### Defect formation energy, outward shift of the neighbours and maximum shift of a host atom of point defects in crystals that contain molybdenum

Here are 11 point defects in crystals that contain molybdenum, each with its defect formation energy, outward shift of the neighbours and maximum shift of a host atom. The numbers come from calculations with MACE-MPA-0+D3(BJ), run in MACE.

| crystal | crystal structure | defect | defect formation energy (eV) | mean outward shift of neighbours (Å) | max. shift of a host atom (Å) |
|---|---|---|---|---|---|
| Mo4Se7S | Pm | S-on-Se antisite (site 4 of 7), cell of 24 atoms | -0.40 | -0.02 | 0.03 |
| W3MoSe8 | P-6m2 | Se vacancy (site 1 of 4), cell of 35 atoms | 3.07 | 0.05 | 0.05 |
| WMoSe2S2 | P-6m2 | Se vacancy, cell of 23 atoms | 2.60 | -0.05 | 0.06 |
| MoSe2 | – | Se vacancy, sheet, cell of 35 atoms | 2.67 | 0.02 | 0.09 |
| W2Mo2SeS7 | Pm | S-on-Mo antisite (next to 6 S), cell of 24 atoms | 4.97 | 0.03 | 0.10 |
| MoS2 | P6_3/mmc | S vacancy, cell of 23 atoms | 1.57 | -0.01 | 0.10 |
| MoSeS | P3m1 | Se vacancy (site 2 of 4), cell of 35 atoms | 2.64 | -0.02 | 0.12 |
| WMoTe2S2 | P-6m2 | Te vacancy, cell of 23 atoms | 1.75 | -0.08 | 0.12 |
| WMo3Te2Se3S3 | Pm | Te vacancy (next to 1 Mo and 2 W), cell of 23 atoms | 2.09 | -0.13 | 0.19 |
| WMoSe4 | P-6m2 | Se-on-W antisite, cell of 24 atoms | 3.61 | 0.11 | 0.20 |
| Mo4Te3SeS4 | Cm | Te-on-Mo antisite (next to 4 S and 2 Te), cell of 24 atoms | 3.96 | 0.18 | 0.45 |

- The defect formation energy spans a range from -0.40 eV for the S-on-Se antisite in Mo4Se7S to 4.97 eV for the S-on-Mo antisite in W2Mo2SeS7.
- The outward shift of the neighbours and the defect formation energy mostly move together. A larger outward shift of the neighbours usually comes with a higher defect formation energy.
- The tendency does not hold for the S-on-Se antisite in Mo4Se7S and the Te vacancy in WMo3Te2Se3S3. Of the two, the S-on-Se antisite in Mo4Se7S has the larger outward shift of the neighbours, at -0.02 Å compared with -0.13 Å. But its defect formation energy of -0.40 eV is lower than the 2.09 eV of the Te vacancy in WMo3Te2Se3S3.

The defects are all neutral. Their energies are given for atoms exchanged with the pure elements.